## Distance to the site's neighbours and density of states near the Fermi level of point defects in crystals that contain titanium

The table contains 9 point defects in crystals that contain titanium. For each crystal it shows the distance to the site's neighbours and density of states near the Fermi level, calculated with PBEsol in VASP.

```
crystal   crystal structure                      defect  mean distance to neighbours (Å)  DOS within 0.4 eV of the Fermi level (states/eV per atom)
Ti3InN4               Pm-3m   S-doped, cell of 32 atoms                             2.43                                                       0.37
Ti2CN                P4/mmm  Se-doped, cell of 32 atoms                             2.34                                                       0.35
Ti3Al8Mo               Imm2                    12.5% Ga                             2.80                                                       0.55
Ti3NbC4                Pmmm                       25% B                             2.21                                                       0.19
Ti4AlSi3             I4/mmm  As-doped, cell of 32 atoms                             2.76                                                       0.63
Ti3WSi8                Amm2  In-doped, cell of 36 atoms                             2.63                                                       0.40
TiAg3            Cu3Au type                    12.5% Hf                             2.90                                                       1.14
TiWN2                 P-6m2                     12.5% C                             2.16                                                       0.30
Hf2Ti3N5             I4/mmm                       10% O                             2.16                                                       0.39
```

Split the table in two groups. The 4 crystals that contain nitrogen have a mean distance to the site's neighbours of 2.27 Å, and all others have a mean of 2.66 Å. As a rule of thumb for this table, the higher the density of states near the Fermi level, the larger the distance to the site's neighbours. Not every pair of crystals follows it. The tendency does not hold for Hf2Ti3N5 with 10% O and Se-doped Ti2CN. For Hf2Ti3N5 with 10% O, the density of states near the Fermi level is 0.39 states/eV per atom and the distance to the site's neighbours is 2.16 Å. For Se-doped Ti2CN, they are 0.35 states/eV per atom and 2.34 Å. So Hf2Ti3N5 with 10% O has the higher density of states near the Fermi level but the smaller distance to the site's neighbours.